The table below collects the volume per atom and elastic constant C11 for 7 crystals that contain strontium. Every value comes from an r2SCAN calculation carried out in the unnamed code.

| crystal | volume per atom (Å³) | C11 (GPa) |
|---|---|---|
| SrMgSi (P-6m2) | 27.97 | 96.33 |
| Sr3SnO (Pm-3m) | 27.26 | 97.07 |
| SrNiWAs2 (I-4m2) | 20.16 | 119.73 |
| SrCaF4 (P4/mmm) | 14.78 | 129.81 |
| SrHfO3 (cubic perovskite) | 13.97 | 367.30 |
| Sr2HfNbO6 (P4/mmm) | 13.57 | 373.59 |
| SrTiO3 (I4/mcm) | 11.92 | 333.79 |

Of all entries, SrMgSi has the largest volume per atom, at 27.97 Å³, while SrTiO3 has the smallest volume per atom, at 11.92 Å³. In general, the volume per atom runs against the elastic constant C11: where the elastic constant C11 is higher, the volume per atom is usually smaller. An example that runs the other way is SrHfO3, whose elastic constant C11 of 367.30 GPa is higher than the 333.79 GPa of SrTiO3, while its volume per atom, 13.97 Å³, is larger than the 11.92 Å³ found for SrTiO3.